Calculated shear modulus, transverse speed of sound, elastic constant C11 and elastic constant C44 of crystals of space group P-6m2 that contain phosphorus

The table lists shear modulus, transverse speed of sound, elastic constant C11 and elastic constant C44 for 15 crystals of space group P-6m2 that contain phosphorus. All values were calculated with PET-MAD-S 1.6 in UPET.

| crystal | shear modulus (GPa) | transverse speed of sound (km/s) | C11 (GPa) | C44 (GPa) |
|---|---|---|---|---|
| Cs4PCl | 6 | 1.2 | 25.6 | 8 |
| K4PCl | 7 | 1.9 | 33.3 | 9 |
| Na6BiP | 10 | 1.9 | 40.5 | 7 |
| RbPb2PBr2 | 14 | 1.6 | 41.5 | 20 |
| KSnPBr2 | 14 | 2.0 | 45.8 | 14 |
| Ba2Cu2AsP | 36 | 2.5 | 110.4 | 35 |
| Lu4AsPSe3 | 20 | 1.6 | 112.2 | 11 |
| ZnCdPF | 29 | 2.4 | 115.1 | 23 |
| Ca2Cu2AsP | 49 | 3.3 | 165.3 | 42 |
| Ta2AsP | 105 | 3.0 | 240.8 | 162 |
| Nb2AsP | 110 | 3.9 | 249.5 | 162 |
| Ta4NbP5 | 112 | 3.3 | 249.8 | 163 |
| Mo2SbP | 107 | 3.5 | 255.6 | 137 |
| Mo2AsP | 133 | 4.1 | 313.0 | 147 |
| Mo2SiP | 161 | 4.7 | 364.1 | 188 |

The transverse speed of sound is highest for Mo2SiP (4.7 km/s) and lowest for Cs4PCl (1.2 km/s). Sorted by shear modulus, the crystals show a mostly rising transverse speed of sound. A crystal with a higher shear modulus usually has a higher transverse speed of sound. RbPb2PBr2 and K4PCl break the trend. The shear modulus is higher for RbPb2PBr2 (14 GPa) than for K4PCl (7 GPa). The transverse speed of sound is lower for RbPb2PBr2 (1.6 km/s) than for K4PCl (1.9 km/s). A further exception follows. Lu4AsPSe3 has a higher shear modulus than Na6BiP (20 GPa against 10 GPa). Its transverse speed of sound is lower (1.6 km/s against 1.9 km/s). Of the crystals in the table, 3 contain molybdenum. Mean transverse speed of sound of this group: 4.1 km/s. Mean transverse speed of sound of the others: 2.4 km/s.